Calculated refractive index at 589 nm and extinction coefficient at 193 nm of crystals that contain copper

We consider 11 crystals that contain copper. Their refractive index at 589 nm and extinction coefficient at 193 nm, given in the table, are results of r2SCAN (shifted to the HSE06 gap) calculations carried out in VASP 6.6.1.

| crystal | structure | refractive index at 589 nm | extinction coefficient at 193 nm |
|---|---|---|---|
| CuCSN | P6_3mc | 2.22 | 1.209 |
| CdCu2SiSe4 | I-42m | 2.98 | 1.784 |
| CuAsN2 | I-42d | 2.91 | 1.041 |
| ZnCu2GeS4 | I-42m | 2.96 | 1.436 |
| Cu2SiSe3 | Cc | 3.46 | 1.518 |
| Cu2HgGeTeS3 | Cm | 3.41 | 1.726 |
| CuCNO | P6_3mc | 1.93 | 0.951 |
| GaInCu2S4 | I-42m | 2.77 | 1.553 |
| Cu2GeS3 | Cc | 3.39 | 1.573 |
| CuTeCN | P6_3mc | 2.31 | 1.185 |
| CuSeCN | P6_3mc | 2.19 | 1.181 |

- Of the crystals in the table, CdCu2SiSe4 has the highest extinction coefficient at 193 nm, at 1.784, and CuCNO the lowest, at 0.951.
- A general tendency may be observed here: the higher the refractive index at 589 nm, the higher, as a rule, the extinction coefficient at 193 nm.
- Consider, as a counterexample, CuAsN2 and CuCSN. The refractive index at 589 nm is 2.91 for CuAsN2 and 2.22 for CuCSN, whereas the extinction coefficient at 193 nm is 1.041 and 1.209, so the extinction coefficient at 193 nm of CuAsN2 is lower despite its higher refractive index at 589 nm.
- A comparison of CuAsN2 and ZnCu2GeS4 is instructive. Their refractive indices at 589 nm nearly coincide, at 2.91 and 2.96, while their extinction coefficients at 193 nm are 1.041 and 1.436.
- Grouping the table, we obtain a mean extinction coefficient at 193 nm of 1.113 for the 5 crystals that contain nitrogen and of 1.598 for all others.